We used SevenNet with SevenNet-l3i5 to calculate the elastic constant C11, elastic constant C12 and elastic constant C44 of 10 crystals of space group Pm-3m, and the table summarizes what came out.

| crystal | C11 (GPa) | C12 (GPa) | C44 (GPa) |
|---|---|---|---|
| Ti3AlN4 | 492.33 | 180.9 | 137.0 |
| Zr3InN4 | 422.63 | 149.1 | 76.4 |
| Sc3AlN4 | 354.08 | 128.8 | 152.2 |
| Mg3SnO | 125.02 | 68.7 | 32.3 |
| Mg3ZnS4 | 119.63 | 53.3 | 45.5 |
| Mg4N | 113.71 | 44.2 | 29.7 |
| Ca3SnO | 93.91 | 38.8 | 35.5 |
| La3YO | 80.28 | 40.5 | 13.0 |
| S | 67.01 | 80.5 | 10.8 |
| Sr3SnO | 61.36 | 22.9 | 19.5 |

As a rule, though not in every case, the crystals with a higher elastic constant C12 are also those with a higher elastic constant C11. A counterexample is S, whose elastic constant C12 (80.5 GPa) is higher than that of Mg4N (44.2 GPa) but whose elastic constant C11 (67.01 GPa) is lower than the value for Mg4N (113.71 GPa). Across the table, the elastic constant C12 ranges from 22.9 GPa for Sr3SnO to 180.9 GPa for Ti3AlN4.